# Calculated mean nearest-neighbour distance and density of states near the Fermi level of films that contain aluminium

For 8 films that contain aluminium, the mean nearest-neighbour distance and density of states near the Fermi level were calculated in VASP at the LDA level and are listed below.

| crystal | crystal structure | film | mean nearest-neighbour distance (Å) | DOS within 0.2 eV of the Fermi level (states/eV per atom) |
|---|---|---|---|---|
| Al2Cu(100) | I4/mcm | 11.9 Å | 2.47 | 0.405 |
| Al8Co3(100) | C2/m | 8.0 Å | 2.39 | 0.436 |
| TiTaAl4(100) | P2/m | 12.1 Å | 2.68 | 0.467 |
| Ti2Al3Ga(001) | – | 12 Å, Ga at the surface | 2.69 | 0.476 |
| AlNi(10-11) | P6/mmm | 7.6 Å | 2.35 | 0.639 |
| Ta2NbAl9(100) | C2/m | 8.5 Å | 2.67 | 0.730 |
| AlIr(110) | CsCl type | 4.2 Å | 2.57 | 0.776 |
| AlRe2B2(110) | Cmmm | 5.8 Å | 2.03 | 0.777 |

The largest mean nearest-neighbour distance in the table belongs to Ti2Al3Ga(001) (2.69 Å), the smallest to AlRe2B2(110) (2.03 Å). Sorting by density of states near the Fermi level does not bring the mean nearest-neighbour distances into any recognisable pattern.